Computed values of mean nearest-neighbour distance, minimum direct gap and surface energy for films with (11-20) faces

For 10 films with (11-20) faces, the mean nearest-neighbour distance, minimum direct gap and surface energy given below were calculated with PBEsol, using VASP 6.6.1.

| crystal | crystal structure | film | mean nearest-neighbour distance (Å) | minimum direct gap (eV) | surface energy (J/m²) |
|---|---|---|---|---|---|
| MgSiN2(11-20) | R3m | 4.6 Å | 1.76 | 1.400 | 1.4 |
| GeSb2Se4(11-20) | R-3m | 3.8 Å | 2.51 | 1.278 | 0.1 |
| ZnS(11-20) | R3m | 5.7 Å | 2.26 | 2.666 | 0.5 |
| GaBSbAs(11-20) | R3m | 3.8 Å | 2.16 | 1.264 | 0.7 |
| RbAsF6(11-20) | R-3 | 11.4 Å | 1.91 | 5.186 | 0.1 |
| Zn3SeS2(11-20) | P3m1 | 7.7 Å | 2.29 | 2.261 | 0.5 |
| SnPb4Te5(11-20) | R-3m | 9.1 Å | 3.02 | 0.732 | 0.3 |
| SnPbSeS(11-20) | P3m1 | 6.2 Å | 2.62 | 0.885 | 0.4 |
| SrCaF4(11-20) | R-3m | 7.9 Å | 2.32 | 5.720 | 0.6 |
| GaAlN2(11-20) | R-3m | 8.8 Å | 1.96 | 0.447 | 2.6 |

For these crystals, the mean nearest-neighbour distance and the minimum direct gap appear unrelated. The minimum direct gap is largest for SrCaF4(11-20), at 5.720 eV, and smallest for GaAlN2(11-20), at 0.447 eV.